# Computed ionisation energy, electron affinity and band gap for a set of sheets that contain gallium

The table below lists the ionisation energy, electron affinity and band gap of 13 sheets that contain gallium, as calculated with HSE06@PBE in GPAW. All structures were relaxed beforehand with PBE+D3(BJ), and these geometries were kept for the present calculations.

| crystal | form | ionisation energy (eV) | electron affinity (eV) | band gap (eV) |
|---|---|---|---|---|
| GaTe | turned 180°, Te over Te | 5.340 | 3.6 | 1.697 |
| Ga2In2TeS3 | 2 layers | 5.817 | 4.1 | 1.744 |
| GaSe | turned 180°, Se over a hollow | 5.832 | 3.7 | 2.181 |
| AlGaIn2Se6 | single layer | 5.866 | 3.9 | 1.920 |
| Ga3In3Te2Se4 | single layer | 5.946 | 3.8 | 2.181 |
| Ga3InSe2S2 | 2 layers | 6.110 | 3.8 | 2.321 |
| Ga3SeS2 | 2 layers | 6.179 | 3.6 | 2.595 |
| Ga3Se2S | single layer | 6.429 | 3.4 | 2.984 |
| GaIn3Se3S | single layer | 6.493 | 4.1 | 2.378 |
| GaS | parallel, S over S | 6.574 | 3.6 | 3.002 |
| GaAgBr4 | 2 layers | 6.989 | 4.6 | 2.414 |
| Li3AlGa2S6 | 3 layers | 7.371 | 4.3 | 3.050 |
| LiGaCl4 | 2 layers | 8.730 | 4.2 | 4.543 |

The band gaps range from 1.697 eV for GaTe to 4.543 eV for LiGaCl4. When the crystals are compared in pairs, the one with the larger band gap usually also has the higher ionisation energy.

This does not hold for Ga3SeS2 compared with GaIn3Se3S. With a larger band gap, 2.595 eV versus 2.378 eV, Ga3SeS2 nonetheless has a lower ionisation energy, 6.179 eV versus 6.493 eV. The mean band gap is 1.874 eV among the 3 crystals that contain tellurium and 2.739 eV among those that do not.